Below you'll find the Fermi velocity and density of states near the Fermi level of 15 crystals with the bcc structure. Everything was calculated in Elk at the LDA level. The geometries come from an earlier relaxation with PBEsol.

| crystal | mean Fermi velocity (×10⁵ m/s) | DOS within 0.2 eV of the Fermi level (states/eV per atom) |
|---|---|---|
| Ti | 3.134 | 2.15 |
| W | 8.255 | 0.47 |
| Pt | 6.826 | 0.96 |
| V | 4.059 | 1.76 |
| K | 8.289 | 0.74 |
| Rb | 7.230 | 0.90 |
| Cr | 5.420 | 0.70 |
| Al | 16.509 | 0.42 |
| Ag | 13.776 | 0.28 |
| Na | 10.774 | 0.46 |
| Cu | 10.883 | 0.31 |
| Ca | 2.863 | 1.52 |
| Ir | 2.881 | 2.51 |
| Mo | 8.045 | 0.62 |
| Fe | 4.077 | 0.99 |

Of all the crystals listed, Al comes out with the highest Fermi velocity, 16.509 ×10⁵ m/s, while Ca has the lowest, 2.863 ×10⁵ m/s. Crystals with a higher Fermi velocity mostly have a lower density of states near the Fermi level.

Ti and Ca don't follow the trend. The Fermi velocity of Ti is 3.134 ×10⁵ m/s, that of Ca 2.863 ×10⁵ m/s, yet Ti has the higher density of states near the Fermi level: 2.15 states/eV per atom against 1.52 states/eV per atom. With Fermi velocity at 2.863 ×10⁵ m/s and 2.881 ×10⁵ m/s, Ca and Ir are practically twins there, but not in density of states near the Fermi level, where they have 1.52 states/eV per atom and 2.51 states/eV per atom.